Crystals that contain silicon compared by effective electron mass, mean nearest-neighbour distance and density

For 14 crystals that contain silicon, the table gives the effective electron mass, mean nearest-neighbour distance and density as calculated with PBE+D3 in CP2K.

```
crystal,structure,electron mass (mₑ),mean nearest-neighbour distance (Å),density (g/cm³)
Zn4SiSnO8,F-43m,0.234,1.90,5.8
Si2GeSnO8,P2/m,0.275,1.83,5.5
SiGeAs2Cl2,C2,0.636,2.18,2.9
Si2GeSnO8,P3,0.629,1.66,2.9
Cd4SiSnO8,F-43m,0.188,1.96,6.5
MgCdSi2As4,I-4,0.100,2.43,4.3
SiGe2SnO8,Pmmm,0.209,1.88,5.8
Si7SnC8,P3m1,0.386,1.90,3.9
ZnSiN2,R3m,0.244,1.78,4.7
Si3CO8,C2,0.836,1.53,2.7
SiS2,C2,0.636,2.14,2.0
In2Si2O7,C2/m,0.354,1.73,4.9
SiO2,P6_222,0.526,1.62,2.4
Si5SnC6,P3m1,0.430,1.90,4.1
```

Crystals with a higher density mostly have a smaller effective electron mass. Compare Zn4SiSnO8 and MgCdSi2As4. The density of Zn4SiSnO8 is higher, 5.8 g/cm³ against 4.3 g/cm³, but its effective electron mass is larger: 0.234 mₑ against 0.100 mₑ.